I ran HISS calculations in the unnamed code for 7 films that contain calcium, and the table collects their ionisation energy, electron affinity and band gap. All structures come from an earlier relaxation with HSE06.

```
crystal        crystal structure    film  ionisation energy (eV)  electron affinity (eV)  band gap (eV)
Ca2Ge3O8(110)               C2/m  10.3 Å                   8.390                    2.61          5.785
CaF2(311)               fluorite  11.4 Å                   9.635                    1.12          8.518
Ca2PN3(001)                 Cmce   5.6 Å                   5.035                    1.41          3.630
SrCa4O5(010)                C2/m   5.1 Å                   4.381                    1.31          3.074
CaWO4(101)                I4_1/a   9.5 Å                   7.912                    1.08          6.834
CaMoO4(101)               I4_1/a  14.2 Å                   7.954                    2.01          5.947
CaO2(010)                   C2/c   5.3 Å                   4.422                    1.06          3.364
```

Of all entries, CaF2(311) has the highest ionisation energy, at 9.635 eV, and SrCa4O5(010) has the lowest, at 4.381 eV. On the whole, band gap rises with ionisation energy in this table, with some exceptions. Ca2Ge3O8(110) does not fit the trend. Compared with CaWO4(101), its ionisation energy is higher (8.390 eV against 7.912 eV), while its band gap is smaller (5.785 eV against 6.834 eV).